# Change in volume per atom and distance to the site's neighbours for point defects in crystals that contain tin

The following change in volume per atom and distance to the site's neighbours of 16 point defects in crystals that contain tin come from calculations I ran in the unnamed plane-wave code with PBEsol.

| crystal | crystal structure | defect | change in volume (%) | mean distance to neighbours (Å) |
|---|---|---|---|---|
| Cu2ZnSnS4 | I-4 | Be-doped, cell of 32 atoms | −3.661 | 2.13 |
| Zr5Sn2C3 | R-3m | S-doped, cell of 30 atoms | 1.802 | 2.47 |
| Si5GeSn2 | R3m | P-doped, cell of 48 atoms | 0.046 | 2.49 |
| PtSn3P2 | P1 | 8.33% Ge | 0.517 | 2.59 |
| Ni3Cu3Sn2 | Pm | 12.5% Cd | −0.257 | 2.67 |
| Ge3Sn2 | Cm | In-doped, cell of 30 atoms | 1.250 | 2.68 |
| Cu2ZnSnSe4 | I-42m | Bi-doped, cell of 32 atoms | 1.654 | 2.68 |
| Ni3Sn3Bi | Cm | 16.7% Cu | 1.478 | 2.72 |
| Co2AuSn | Pmmm | 12.5% In, +1% biaxial strain in the (100) plane | 0.450 | 2.75 |
| ZnSnAs2 | I-42d | Bi-doped, cell of 32 atoms | 1.126 | 2.78 |
| ZnHgSn2Sb4 | I-4 | In-doped, cell of 32 atoms | −0.385 | 2.81 |
| CdSnSb2 | R3m | Se-doped, cell of 28 atoms | −0.622 | 2.83 |
| AuPdSn8 | C222 | Sb-doped, cell of 30 atoms | 0.034 | 2.93 |
| SnPb5Te4S2 | Pm | Sb-doped, cell of 24 atoms | −0.782 | 3.00 |
| Li7Sn2 | Cmmm | Cd-doped, cell of 36 atoms | 0.424 | 3.05 |
| Sn | I4/mmm | 6.25% Pb | 1.775 | 3.34 |

Of all entries, Sn with 6.25% Pb shows the largest distance to the site's neighbours (3.34 Å) and Be-doped Cu2ZnSnS4 the smallest (2.13 Å). The distance to the site's neighbours and the change in volume per atom do not follow each other in any clear way here. Mean distance to the site's neighbours: 2.49 Å for the 3 crystals that contain copper, 2.80 Å for the rest.